# A survey of point defects in crystals that contain selenium by calculated distance to the site's neighbours and change in volume per atom

For 8 point defects in crystals that contain selenium, the distance to the site's neighbours and change in volume per atom listed here were calculated with SevenNet-0+D3(BJ), using SevenNet.

```
crystal   crystal structure                                           defect  mean distance to neighbours (Å)  change in volume (%)
Se                   P3_221                                         5.56% Bi                             2.82                −0.972
Ga3InSe4               P3m1                       Si-doped, cell of 32 atoms                             2.41                −0.753
W2Se3S                 C2/m                                         16.7% Cl                             2.54                −0.709
W2TeSe3                P3m1                       As-doped, cell of 24 atoms                             2.52                −0.611
Sn2SeS3                P3m1                       As-doped, cell of 24 atoms                             2.69                 0.122
W4Se5S3                  Cm                        P-doped, cell of 24 atoms                             2.44                 0.364
Zn2SeS                P-4m2  25% Al, +0.5% biaxial strain in the (001) plane                             2.34                 1.009
Na4SeSO8               F222                        F-doped, cell of 28 atoms                             2.20                 1.981
```

With 1.981 %, F-doped Na4SeSO8 has the largest change in volume per atom in the table, and Se with 5.56% Bi has the smallest, at −0.972 %. Crystals with a larger distance to the site's neighbours mostly have a smaller change in volume per atom. One exception is As-doped Sn2SeS3: its distance to the site's neighbours is larger than that of Si-doped Ga3InSe4 (2.69 Å against 2.41 Å), yet its change in volume per atom, 0.122 %, is larger than that of Si-doped Ga3InSe4, −0.753 %. Among the 5 crystals that contain sulfur, the mean change in volume per atom is 0.553 %, compared with −0.779 % for the remaining ones.